## Calculated minimum optical phonon frequency, maximum zone-centre phonon frequency without LO shift and mean nearest-neighbour distance of crystals that contain tellurium

Using MACE at the MACE-MPA-0 level, we calculated the minimum optical phonon frequency, maximum zone-centre phonon frequency without LO shift and mean nearest-neighbour distance of 10 crystals that contain tellurium. The table summarizes the results. The column of mean atomic mass is derived from the formula alone.

```json
[
  {"crystal": "WTeO6", "structure": "Cmmm", "min. optical phonon at Γ (cm⁻¹)": -85.56, "max. phonon at Γ, no LO shift (cm⁻¹)": 921.37, "mean nearest-neighbour distance (Å)": 1.92, "mean atomic mass (u)": 51},
  {"crystal": "TeO2", "structure": "rutile", "min. optical phonon at Γ (cm⁻¹)": -305.69, "max. phonon at Γ, no LO shift (cm⁻¹)": 502.95, "mean nearest-neighbour distance (Å)": 2.21, "mean atomic mass (u)": 53},
  {"crystal": "LaInCu2Te2O2", "structure": "P4mm", "min. optical phonon at Γ (cm⁻¹)": 22.75, "max. phonon at Γ, no LO shift (cm⁻¹)": 406.34, "mean nearest-neighbour distance (Å)": 2.48, "mean atomic mass (u)": 84},
  {"crystal": "OsMoTe2Se2", "structure": "P2/m", "min. optical phonon at Γ (cm⁻¹)": 54.35, "max. phonon at Γ, no LO shift (cm⁻¹)": 197.24, "mean nearest-neighbour distance (Å)": 2.56, "mean atomic mass (u)": 117},
  {"crystal": "Cu2HgSiTe4", "structure": "I-42m", "min. optical phonon at Γ (cm⁻¹)": 38.57, "max. phonon at Γ, no LO shift (cm⁻¹)": 318.85, "mean nearest-neighbour distance (Å)": 2.63, "mean atomic mass (u)": 108},
  {"crystal": "Bi2Sb2Te3Se3", "structure": "Pm", "min. optical phonon at Γ (cm⁻¹)": 24.75, "max. phonon at Γ, no LO shift (cm⁻¹)": 165.64, "mean nearest-neighbour distance (Å)": 2.78, "mean atomic mass (u)": 128},
  {"crystal": "Ge2SnTe2Se", "structure": "Imm2", "min. optical phonon at Γ (cm⁻¹)": -88.60, "max. phonon at Γ, no LO shift (cm⁻¹)": 171.77, "mean nearest-neighbour distance (Å)": 2.83, "mean atomic mass (u)": 100},
  {"crystal": "Ge2Sn2Te3Se", "structure": "P4/mmm", "min. optical phonon at Γ (cm⁻¹)": -99.32, "max. phonon at Γ, no LO shift (cm⁻¹)": 131.09, "mean nearest-neighbour distance (Å)": 3.02, "mean atomic mass (u)": 106},
  {"crystal": "Sn2Pb2Te3Se", "structure": "P4/mmm", "min. optical phonon at Γ (cm⁻¹)": -87.21, "max. phonon at Γ, no LO shift (cm⁻¹)": 136.75, "mean nearest-neighbour distance (Å)": 3.16, "mean atomic mass (u)": 139},
  {"crystal": "Ba4Te3Se", "structure": "Pm-3m", "min. optical phonon at Γ (cm⁻¹)": 40.12, "max. phonon at Γ, no LO shift (cm⁻¹)": 100.83, "mean nearest-neighbour distance (Å)": 3.49, "mean atomic mass (u)": 126}
]
```

- Ba4Te3Se has the largest mean nearest-neighbour distance in the table at 3.49 Å, while WTeO6 has the smallest at 1.92 Å.
- A larger mean nearest-neighbour distance mostly goes with a lower maximum zone-centre phonon frequency without LO shift.
- Cu2HgSiTe4 departs from this trend: its mean nearest-neighbour distance of 2.63 Å exceeds the 2.56 Å of OsMoTe2Se2, yet its maximum zone-centre phonon frequency without LO shift of 318.85 cm⁻¹ is higher than the 197.24 cm⁻¹ of OsMoTe2Se2.

The table reports imaginary phonon frequencies as negative numbers. A structure with such a frequency is not stable in the form considered.